This table contains calculated values of estimated Vickers hardness and elastic constant C33 for 7 crystals of space group P3m1. All calculations were done in UPET using PET-OMAD-S+D3(BJ).

```
crystal     estimated Vickers hardness (GPa)  C33 (GPa)
Ga6As5P                                    6      154.1
Ga3AlN4                                   16      377.0
AlGaIn4P6                                  5      150.5
Al2AsP                                     6      158.1
AlGaInN3                                  12      353.3
Al3In5P4N4                                 5      192.7
AlGeP                                      6      155.5
```

With 377.0 GPa, Ga3AlN4 has the highest elastic constant C33 in the table, while AlGaIn4P6 has the lowest, 150.5 GPa. There is a tendency for the elastic constant C33 to be higher in crystals whose estimated Vickers hardness is higher. This does not hold for Ga6As5P and Al3In5P4N4: Ga6As5P has the higher estimated Vickers hardness of the two, 6 GPa compared with 5 GPa, while its elastic constant C33 of 154.1 GPa is lower than the 192.7 GPa of Al3In5P4N4. Of the crystals in the table, 3 contain nitrogen. Their mean elastic constant C33 is 307.7 GPa, while that of the others is 154.6 GPa.